Calculated mean nearest-neighbour distance and band gap (method TPSS, code VASP 6.6.1) are tabulated for 14 crystals that contain caesium.

```json
[
  {"crystal": "CsNaPdI2Br4", "structure": "I-4m2", "mean nearest-neighbour distance (Å)": 2.855, "band gap (eV)": 0.540},
  {"crystal": "Cs2PdI2Br4", "structure": "I4/mmm", "mean nearest-neighbour distance (Å)": 2.875, "band gap (eV)": 0.773},
  {"crystal": "CsRbAgSbCl6", "structure": "F-43m", "mean nearest-neighbour distance (Å)": 2.900, "band gap (eV)": 1.453},
  {"crystal": "Cs2PbO3", "structure": "Cmc2_1", "mean nearest-neighbour distance (Å)": 2.432, "band gap (eV)": 1.601},
  {"crystal": "CsAgO", "structure": "I4/mmm", "mean nearest-neighbour distance (Å)": 2.384, "band gap (eV)": 1.622},
  {"crystal": "Cs3SbAsI9", "structure": "P3m1", "mean nearest-neighbour distance (Å)": 3.177, "band gap (eV)": 1.716},
  {"crystal": "CsAuSe", "structure": "Cmcm", "mean nearest-neighbour distance (Å)": 2.864, "band gap (eV)": 1.863},
  {"crystal": "CsPbBr3", "structure": "cubic perovskite", "mean nearest-neighbour distance (Å)": 3.257, "band gap (eV)": 1.932},
  {"crystal": "CsCdCl3", "structure": "cubic perovskite", "mean nearest-neighbour distance (Å)": 2.876, "band gap (eV)": 1.977},
  {"crystal": "Cs2PtCl6", "structure": "Fm-3m", "mean nearest-neighbour distance (Å)": 2.668, "band gap (eV)": 2.274},
  {"crystal": "CsLiTe", "structure": "P4/nmm", "mean nearest-neighbour distance (Å)": 3.208, "band gap (eV)": 2.573},
  {"crystal": "CsSrI3", "structure": "cubic perovskite", "mean nearest-neighbour distance (Å)": 3.517, "band gap (eV)": 4.027},
  {"crystal": "CsI", "structure": "CsCl type", "mean nearest-neighbour distance (Å)": 4.040, "band gap (eV)": 4.028},
  {"crystal": "CsBr", "structure": "CsCl type", "mean nearest-neighbour distance (Å)": 3.795, "band gap (eV)": 4.620}
]
```

Of all entries, the band gap is largest for CsBr, at 4.620 eV, and smallest for CsNaPdI2Br4, at 0.540 eV. Across the table, mean nearest-neighbour distance and band gap largely rise together. The trend does not hold for CsRbAgSbCl6 compared with Cs2PtCl6. With a mean nearest-neighbour distance of 2.900 Å against 2.668 Å, CsRbAgSbCl6 still has the smaller band gap, 1.453 eV against 2.274 eV. These calculations do not show whether all of these crystals can be made. Some exist only on paper.